## Computed change in volume per atom and distance to the site's neighbours for a set of point defects in crystals that contain aluminium

This table reports calculated change in volume per atom and distance to the site's neighbours for 18 point defects in crystals that contain aluminium. All values come from SCAN calculations performed in VASP 6.6.1.

| crystal | crystal structure | defect | change in volume (%) | mean distance to neighbours (Å) |
|---|---|---|---|---|
| MgAlGaO4 | R3m | 25% N | 3.59 | 2.04 |
| ScAlIn2N4 | P-42m | 25% Cd | 0.55 | 2.22 |
| Al4Ni3Pt | P4/mmm | 16.7% Ag | 4.27 | 2.57 |
| Al2PN | P3m1 | Sn-doped, +1% biaxial strain in the (0001) plane, cell of 36 atoms | 1.31 | 2.14 |
| Ta5Al2C3 | R-3m | 16.7% Ge | −0.43 | 2.93 |
| AlWMo2 | Heusler | 25% Hg | 1.79 | 2.78 |
| Al2CuIr | P4/mmm | 25% Zn | −0.16 | 2.57 |
| Al3Cu5 | C2/m | Zn-doped, cell of 24 atoms | 0.64 | 2.63 |
| Ga3AlN4 | P-43m | B-doped, cell of 32 atoms | −2.79 | 1.65 |
| Al2GaIn3P6 | P3m1 | 16.7% Sn | 4.44 | 2.78 |
| MnAl6 | Cmcm | Co-doped, cell of 28 atoms | −0.51 | 2.53 |
| AlNi | Cmmm | 25% Mn, +1.6% biaxial strain in the (110) plane | 0.14 | 2.49 |
| ZnAlPt6 | P4/mmm | Ge-doped, cell of 32 atoms | 0.44 | 2.74 |
| AlCo | CsCl type | Ir-doped, cell of 32 atoms | 1.31 | 2.49 |
| LaYAl4 | F-43m | Zr-doped, cell of 24 atoms | −3.06 | 3.26 |
| Li3Al2 | R-3m | Pb-doped, cell of 35 atoms | 1.80 | 3.01 |
| YAl2Ge2 | P-3m1 | As-doped, cell of 30 atoms | 0.38 | 2.56 |
| Al4CO4 | Cmc2_1 | 12.5% S | 5.32 | 2.19 |

For the crystals listed, change in volume per atom and distance to the site's neighbours appear to be unrelated, at least in any clear way. The 3 crystals that contain nitrogen have a mean distance to the site's neighbours of 2.00 Å, compared with 2.64 Å for the remaining ones.